For 8 films that contain fluorine, the ionisation energy, band gap and electron affinity were calculated with LDA, using SIESTA 5.4.2. The values are given in the table below. The structures used here were obtained beforehand by relaxation with PBEsol.

| crystal | crystal structure | film | ionisation energy (eV) | band gap (eV) | electron affinity (eV) |
|---|---|---|---|---|---|
| InF3(11-20) | R-3c | 8.1 Å | 9.7 | 2.78 | 6.925 |
| Mg3ClF5(110) | – | 10 Å, Cl at the surface | 6.5 | 2.47 | 4.055 |
| MgF2(110) | rutile | 9.8 Å | 9.0 | 5.66 | 3.307 |
| Li2ZrF6(10-10) | P-31m | 17.2 Å | 8.9 | 6.66 | 2.254 |
| CsKSiF6(110) | F-43m | 12.1 Å | 8.0 | 6.77 | 1.216 |
| CsHF2(100) | I4/mcm | 12.2 Å | 7.6 | 6.42 | 1.200 |
| CaF2(010) | Pnma | 7.1 Å | 8.0 | 7.02 | 0.938 |
| KF(001) | rock salt | 10.6 Å | 6.2 | 5.84 | 0.332 |

The largest electron affinity in the table is found for InF3(11-20) (6.925 eV), the smallest for KF(001) (0.332 eV). For most entries, a larger electron affinity is accompanied by a smaller band gap. An exception is found in CsKSiF6(110) and KF(001): CsKSiF6(110) has the larger electron affinity of the two (1.216 eV against 0.332 eV), yet its band gap is larger than that of KF(001) (6.77 eV against 5.84 eV).